Results for films that contain aluminium: band gap and ionisation energy

The following table gives the band gap and ionisation energy of 8 films that contain aluminium, as calculated in the unnamed code with HSEsol. The structures used here come from an earlier relaxation with PBE.

| crystal | crystal structure | film | band gap (eV) | ionisation energy (eV) |
|---|---|---|---|---|
| KAlHF3(100) | – | 7 Å, H at the surface | 6.96 | 8.127 |
| KAlClF3(100) | – | 7 Å, Cl at the surface | 6.53 | 8.790 |
| KAlF4(100) | – | 7 Å, F at the surface | 8.51 | 10.742 |
| AlGa2In2As5(11-20) | R3m | 8.4 Å | 1.67 | 5.467 |
| AlInO3(11-20) | R3m | 8.2 Å | 2.87 | 7.507 |
| ScAlIn2N4(010) | Cm | 6.9 Å | 2.21 | 5.575 |
| AlIn4Sb3As2(11-20) | R3m | 6.8 Å | 0.79 | 5.160 |
| KAlBrF3(100) | – | 7 Å, Br at the surface | 5.69 | 7.878 |

At the upper end of the ionisation energy values is KAlF4(100), with 10.742 eV. At the lower end is AlIn4Sb3As2(11-20), with 5.160 eV. In most cases, a higher ionisation energy goes together with a larger band gap. Compare KAlClF3(100) and KAlHF3(100): the ionisation energy is higher for KAlClF3(100) (8.790 eV as opposed to 8.127 eV), yet the band gap of KAlClF3(100) is smaller, at 6.53 eV against 6.96 eV.